### Results for chlorine-doped crystals that contain oxygen: distance to the site's neighbours and change in volume per atom

The table below lists the distance to the site's neighbours and change in volume per atom of 16 chlorine-doped crystals that contain oxygen, which we calculate with PBE in VASP.

| crystal | crystal structure | defect | mean distance to neighbours (Å) | change in volume (%) |
|---|---|---|---|---|
| IrRu3O8 | R-3 | Cl-doped, cell of 24 atoms | 2.187 | 4.2 |
| MnO2 | P4_2nm | Cl-doped, cell of 36 atoms | 2.191 | 3.5 |
| RhO2 | P4_2/mnm | Cl-doped, cell of 24 atoms | 2.210 | 4.3 |
| V2O5 | Pnma | Cl-doped, cell of 28 atoms | 2.218 | -1.3 |
| Cu2O | Cmme | Cl-doped, +2.4% biaxial strain in the (110) plane, cell of 24 atoms | 2.225 | 7.0 |
| MgO | R-3m | Cl-doped, −2.4% biaxial strain in the (111) plane, cell of 32 atoms | 2.315 | 3.8 |
| WO3 | P4/nmm | Cl-doped, cell of 32 atoms | 2.377 | 5.6 |
| Al2CO | Ima2 | Cl-doped, cell of 32 atoms | 2.405 | 4.8 |
| Mg4ZnO5 | C2/m | Cl-doped, cell of 30 atoms | 2.424 | 7.3 |
| ZnO | wurtzite | Cl-doped, cell of 36 atoms | 2.432 | 3.9 |
| Mg2Zn3O5 | C2/m | Cl-doped, cell of 30 atoms | 2.442 | 6.6 |
| Ag2O | Pn-3m | Cl-doped, cell of 24 atoms | 2.458 | 7.3 |
| Zn5CdO6 | P3m1 | Cl-doped, cell of 36 atoms | 2.464 | 3.9 |
| ZnSnO3 | R32 | Cl-doped, cell of 40 atoms | 2.529 | 4.8 |
| In2CO | P3m1 | Cl-doped, cell of 36 atoms | 2.724 | 3.7 |
| Bi2SeO2 | I4/mmm | Cl-doped, cell of 25 atoms | 3.604 | 0.7 |

Cl-doped Bi2SeO2 has the largest distance to the site's neighbours in the table, 3.604 Å, and Cl-doped IrRu3O8 has the smallest, 2.187 Å. The table shows no clear relation between the change in volume per atom and the distance to the site's neighbours.